Calculations with SevenNet-0 in SevenNet 0.13.0 gave the elastic constant C12, elastic constant C13 and minimum optical phonon frequency of 8 crystals of space group P3m1, which are collected in the table.

```
crystal     C12 (GPa)  C13 (GPa)  min. optical phonon at Γ (cm⁻¹)
Al3NiRhIr      169.71      154.8                               91
Ta2NbCN2       167.26      174.7                               75
Fe2Co5Ni3      119.42       94.2                               30
GaCuO2         106.80       87.0                               57
Zn3GeO4        105.85       67.9                               19
In2CO          103.05       73.5                               77
GaB3Sb2As2      74.43       56.8                               42
Zn2SeS          49.25       39.8                               68
```

The data show that a higher elastic constant C12 is usually found alongside a higher elastic constant C13. Against the tendency, Ta2NbCN2 shows a higher elastic constant C13 than Al3NiRhIr (174.7 GPa against 154.8 GPa) together with a lower elastic constant C12 (167.26 GPa against 169.71 GPa). The highest elastic constant C12 in the table is that of Al3NiRhIr, at 169.71 GPa, and the lowest is that of Zn2SeS, at 49.25 GPa.